**Volume per atom and formation energy of crystals that contain gallium: calculated values**

For 12 crystals that contain gallium I computed the volume per atom and formation energy with PBEsol in the unnamed code. The table gives the results.

```
crystal	structure	volume per atom (Å³)	formation energy (eV/atom)
GaSbP2	Ima2	21.858	-0.051
YSc2GaSiO8	Cm	11.634	-2.919
Ga3InO6	R3	10.400	-1.829
Al3Ga5N8	I-4m2	11.034	-0.905
Ga2In2Sb2AsP	Cm	27.622	-0.105
AlGa2InBi3As	Cm	30.741	0.012
GaB2SbP2	P3m1	16.420	0.037
Al3GaTe4	I-42m	25.747	-0.112
TiGa3	Cu3Au type	15.198	-0.369
Ga2Se3	P6_122	24.612	-0.533
Ga5As2PN2	R3m	17.362	-0.149
GaAg2BSe4	I-4	21.400	-0.237
```

- The largest volume per atom I found is that of AlGa2InBi3As (30.741 Å³). The smallest volume per atom is that of Ga3InO6 (10.400 Å³).
- Most crystals with a higher formation energy also have a larger volume per atom.
- An exception to this tendency: GaB2SbP2 has a formation energy of 0.037 eV/atom, above the -0.112 eV/atom of Al3GaTe4, but its volume per atom (16.420 Å³) is smaller than that of Al3GaTe4 (25.747 Å³).
- For the 3 crystals that contain arsenic, the volume per atom averages 25.242 Å³, while the others average 17.589 Å³.